### Computed substitution energy, density of states near the Fermi level, change in volume per atom and distance to the site's neighbours of silver-doped crystals

This file holds substitution energy, density of states near the Fermi level, change in volume per atom and distance to the site's neighbours for 12 silver-doped crystals. The values come from PBE calculations run in VASP.

| crystal | crystal structure | defect | substitution energy (eV) | DOS within 0.4 eV of the Fermi level (states/eV per atom) | change in volume (%) | mean distance to neighbours (Å) |
|---|---|---|---|---|---|---|
| PtIr3 | Cmmm | Ag-doped, cell of 32 atoms | 1.08 | 1.22 | 0.261 | 2.7766 |
| YMg | CsCl type | Ag-doped, cell of 32 atoms | 0.53 | 1.04 | −1.625 | 3.1230 |
| IrRu | R-3m | Ag-doped, cell of 32 atoms | 1.88 | 1.01 | 0.575 | 2.7629 |
| PdSe2 | Pa-3 | Ag-doped, cell of 24 atoms | 0.59 | 0.56 | 1.858 | 2.7700 |
| PtSb | NiAs type | Ag-doped, cell of 32 atoms | 0.99 | 0.49 | 0.731 | 2.8582 |
| AlMo3 | Pm-3n | Ag-doped, cell of 32 atoms | 2.52 | 0.48 | 0.625 | 2.8120 |
| Al | fcc | Ag-doped, cell of 36 atoms | 0.11 | 0.40 | 0.228 | 2.8721 |
| MgHgPtSi | P6_3mc | Ag-doped, cell of 32 atoms | −0.82 | 0.33 | −1.063 | 2.8708 |
| PdPt3Si2 | C222 | Ag-doped, cell of 24 atoms | 1.57 | 0.32 | 0.997 | 2.7530 |
| NiRuSi4 | P4/mmm | Ag-doped, cell of 24 atoms | 2.21 | 0.28 | 2.160 | 2.5869 |
| CoNi2RuSi8 | Cmmm | Ag-doped, cell of 24 atoms | 2.75 | 0.25 | 4.032 | 2.5448 |
| CoNiSi4 | P4/mmm | Ag-doped, cell of 24 atoms | 3.23 | 0.21 | 4.289 | 2.5090 |

- The table shows a trend. Where the distance to the site's neighbours is larger, the change in volume per atom is mostly smaller.
- One exception is Ag-doped PtSb. It has a larger distance to the site's neighbours than Ag-doped PtIr3 (2.8582 Å against 2.7766 Å), but its change in volume per atom is larger (0.731 % against 0.261 %).
- The largest distance to the site's neighbours belongs to Ag-doped YMg (3.1230 Å). The smallest distance to the site's neighbours belongs to Ag-doped CoNiSi4 (2.5090 Å).

Defect energies refer to neutral defects. Any atom added or removed comes from or goes to its pure element.